**Computed work function and density of states near the Fermi level for films with (100) faces that contain copper**

The table lists the work function and density of states near the Fermi level of 8 films with (100) faces that contain copper. All values were calculated with LDA in CP2K. Structure relaxation was done separately, with r2SCAN.

```
crystal        crystal structure    film  work function (eV)  DOS within 0.2 eV of the Fermi level (states/eV per atom)
Cu2SnTe3(100)               Imm2   8.6 Å               5.192                                                      0.613
Cu3SbTe4(100)              I-42m  15.1 Å               5.088                                                      0.552
NiCu6(100)                  C2/m  12.4 Å               5.002                                                      0.433
AlCu(100)                   C2/m   7.6 Å               4.712                                                      0.426
AlCu3(100)                  Pmmn   6.3 Å               5.040                                                      0.415
YCu2Si2(100)              I4/mmm   3.9 Å               4.304                                                      0.382
AlCuAg(100)                 Imm2   6.0 Å               4.204                                                      0.306
Ca2CuO3(100)                Immm   4.8 Å               3.554                                                      0.284
```

As a rule, a higher density of states near the Fermi level goes with a larger work function in this table. The tendency does not hold for NiCu6(100) and AlCu3(100). The density of states near the Fermi level of NiCu6(100) is 0.433 states/eV per atom, that of AlCu3(100) is 0.415 states/eV per atom. The work function of NiCu6(100) is 5.002 eV, that of AlCu3(100) is 5.040 eV, so it is smaller for NiCu6(100). No crystal in the table has a work function above that of Cu2SnTe3(100), which is 5.192 eV. No crystal has one below that of Ca2CuO3(100), which is 3.554 eV.